Crystals of space group Cmcm: formation energy, lattice parameter b and effective electron mass

The table below lists the formation energy, lattice parameter b and effective electron mass of 6 crystals of space group Cmcm, all calculated with r2SCAN+rVV10 in the unnamed plane-wave code.

| crystal | formation energy (eV/atom) | b (Å) | electron mass (mₑ) |
|---|---|---|---|
| BaNiO2 | -2.119 | 9.2270 | 1.4 |
| MgVO3 | -2.829 | 10.0873 | 2.3 |
| Pb3SO6 | -1.476 | 11.6335 | 0.8 |
| Pb3SeO6 | -1.128 | 12.0646 | 0.6 |
| Pb3TeO6 | -1.122 | 12.2511 | 0.5 |
| CsY2CuS4 | -1.995 | 13.9610 | 0.6 |

Looking down the effective electron mass column, the largest value belongs to MgVO3 (2.3 mₑ) and the smallest to Pb3TeO6 (0.5 mₑ). The effective electron mass and the formation energy mostly pull in opposite directions here: a larger effective electron mass usually comes with a lower formation energy. Not all crystals follow this pattern. The effective electron mass is larger for Pb3SO6 (0.8 mₑ) than for CsY2CuS4 (0.6 mₑ), whereas the formation energy of Pb3SO6 (-1.476 eV/atom) is higher than that of CsY2CuS4 (-1.995 eV/atom). The 3 crystals that contain lead have a mean effective electron mass of 0.6 mₑ. The others average 1.4 mₑ.